# On the maximum atomic spin moment and density of states near the Fermi level of crystals of two elements

For 12 crystals of two elements, the maximum atomic spin moment and density of states near the Fermi level were calculated with LDA using GPAW, and the results are gathered in the following table. Structural relaxation had been performed earlier with PBEsol, and the resulting crystal structures were used as they were.

```
crystal              max. spin moment of an atom (μB)  DOS within 0.2 eV of the Fermi level (states/eV per atom)
CrGe (zinc blende)                              2.079                                                      0.548
TiAu2 (I4/mmm)                                  0.000                                                      0.712
Fe3Co (P4/mmm)                                  2.466                                                      0.732
Co2Ni (CdI2 type)                               1.593                                                      0.965
MnCo (CsCl type)                                2.520                                                      1.038
FePd (P-3m1)                                    2.708                                                      1.086
Co2B (I4/mcm)                                   0.833                                                      1.103
AlNi3 (Cu3Au type)                              0.000                                                      1.136
Fe2Pt (P-3m1)                                   2.638                                                      1.231
TaFe2 (cubic Laves)                             0.691                                                      1.355
TiCo (CsCl type)                                0.000                                                      1.369
Co5Ir (C2/m)                                    1.693                                                      1.489
```

Although the density of states near the Fermi level of FePd (1.086 states/eV per atom) is almost identical to that of Co2B (1.103 states/eV per atom), the two differ markedly in maximum atomic spin moment, with 2.708 μB against 0.833 μB. The density of states near the Fermi level offers little guidance as to the maximum atomic spin moment here, since the two show no clear connection across the table. Taken as a group, the 4 crystals that contain iron show a mean maximum atomic spin moment of 2.126 μB, compared with 1.090 μB for the others.